### Minimum direct gaps of crystals of space group I-42d

I ran vdW-DF-cx calculations in SIESTA for 7 crystals of space group I-42d, and the table gives the resulting minimum direct gaps. The geometries came from an earlier relaxation with PBEsol. Unlike the other columns, the mean atomic mass came from the formula alone.

| crystal | minimum direct gap (eV) | mean atomic mass (u) |
|---|---|---|
| GaAlSb2 | 0.78 | 85 |
| ZnBeO2 | 2.86 | 27 |
| BeSnO2 | 0.83 | 40 |
| GaAlP2 | 1.53 | 40 |
| GaAlN2 | 3.04 | 31 |
| GaAlAs2 | 1.32 | 62 |
| CaBeO2 | 4.93 | 20 |

Crystals with a higher mean atomic mass mostly had a smaller minimum direct gap. This did not hold for GaAlN2 compared with ZnBeO2. With a higher mean atomic mass of 31 u against 27 u, GaAlN2 still had a larger minimum direct gap, 3.04 eV against 2.86 eV.